The longitudinal speed of sound and volume per atom listed here for 13 crystals of three elements are calculated values. We obtained them with PET-OMat-S in UPET.

\begin{tabular}{lrrr}
\hline
crystal & structure & longitudinal speed of sound (km/s) & volume per atom (Å³) \\
\hline
Ti2AlMo & Heusler & 6.081 & 16.02 \\
GaBN2 & P3m1 & 8.687 & 8.81 \\
Co4RuSi10 & R-3m & 6.941 & 13.30 \\
Li18Si5Ge3 & P3m1 & 6.059 & 15.14 \\
GaSnTe2 & P4/mmm & 3.282 & 29.69 \\
ReTeS & F-43m & 3.827 & 21.77 \\
La3InN & Pm-3m & 4.210 & 27.18 \\
ScAlN2 & R-3m & 9.860 & 9.99 \\
NbV3Si4 & Pmmm & 6.880 & 13.76 \\
HfTi5N6 & P2/m & 8.173 & 10.00 \\
Gd2SiGe & Amm2 & 3.950 & 23.16 \\
Ge12SnPb3 & Pm & 3.728 & 28.09 \\
Ba2ZrTe4 & I4/mmm & 3.159 & 39.50 \\
\hline
\end{tabular}

The volume per atom and the longitudinal speed of sound mostly move in opposite directions: a larger volume per atom usually comes with a lower longitudinal speed of sound. Compare La3InN with ReTeS. Although La3InN has the larger volume per atom (27.18 Å³, against 21.77 Å³), its longitudinal speed of sound of 4.210 km/s is higher than the 3.827 km/s of ReTeS. The mean volume per atom is 30.32 Å³ among the 3 crystals that contain tellurium and 16.55 Å³ among the others.